Crystals that contain sulfur: effective electron mass and band gap

For 10 crystals that contain sulfur we calculated the effective electron mass and band gap with PBE, running GPAW, and the results are summarised below. The geometries used here come from an earlier relaxation with r2SCAN+D3(BJ).

| crystal | electron mass (mₑ) | band gap (eV) |
|---|---|---|
| HfS2 (P6_3mc) | 0.590 | 1.1 |
| In4TeSe2S (Cm) | 0.105 | 0.5 |
| HfSeS (P3m1) | 0.553 | 0.8 |
| HfS2 (CdI2 type) | 0.589 | 1.0 |
| ZrS2 (P6_3mc) | 0.660 | 0.9 |
| SnSeS (P3m1) | 0.333 | 0.8 |
| SnS2 (P6_3mc) | 0.389 | 1.2 |
| SiSnSe3S (P3m1) | 0.380 | 0.5 |
| Zr2Sn2SeS7 (P3m1) | 0.596 | 0.3 |
| WS2 (R3m) | 0.576 | 1.0 |

The largest band gap belongs to SnS2 (1.2 eV), the smallest band gap to Zr2Sn2SeS7 (0.3 eV). We see no obvious link between effective electron mass and band gap in this set. The effective electron mass hardly separates HfS2 (CdI2 type) (0.589 mₑ) from Zr2Sn2SeS7 (0.596 mₑ), yet their band gaps are 1.0 eV and 0.3 eV. Averaged over the 5 crystals that contain selenium, the band gap is 0.6 eV. For the others it is 1.0 eV.